**Oxygen-doped crystals that contain carbon: substitution energy and density of states near the Fermi level**

For 13 oxygen-doped crystals that contain carbon, the table reports the substitution energy and density of states near the Fermi level. These are calculated values: CP2K was used with PBE throughout.

```
crystal  crystal structure                                                                 defect  substitution energy (eV)  DOS within 0.4 eV of the Fermi level (states/eV per atom)
YB2C2               P4/mbm                                              O-doped, cell of 30 atoms                       1.2                                                       0.13
Hf4CN3               Pm-3m                                              O-doped, cell of 32 atoms                      -1.0                                                       0.27
TiWPC                P-6m2                                              O-doped, cell of 32 atoms                      -1.4                                                       0.40
Hf5C2N3               R-3m                                              O-doped, cell of 30 atoms                      -1.5                                                       0.24
Ti3CN2               P-3m1                                              O-doped, cell of 24 atoms                      -1.7                                                       0.39
Zr6CN3                  R3                                              O-doped, cell of 30 atoms                      -1.8                                                       0.51
TiTa2C3               C2/m  O-doped, −0.75% biaxial strain in the (11-20) plane, cell of 24 atoms                      -1.8                                                       0.31
TaVC                  P3m1                                              O-doped, cell of 27 atoms                      -1.8                                                       0.49
SnC                   P3m1                                              O-doped, cell of 24 atoms                      -2.0                                                       0.12
HfMoC                 P3m1                                              O-doped, cell of 27 atoms                      -2.2                                                       0.51
TaNbC2               P-6m2                                              O-doped, cell of 32 atoms                      -2.4                                                       0.25
TaC                WC type                                              O-doped, cell of 36 atoms                      -4.0                                                       0.70
ScTaC2                R-3m                                              O-doped, cell of 28 atoms                      -4.4                                                       0.15
```

The density of states near the Fermi level ranges from 0.12 states/eV per atom for O-doped SnC to 0.70 states/eV per atom for O-doped TaC. Knowing the substitution energy of a crystal in this set does not tell you much about its density of states near the Fermi level.

Each defect here is neutral, and its energy is taken relative to the pure elements, with which atoms are exchanged.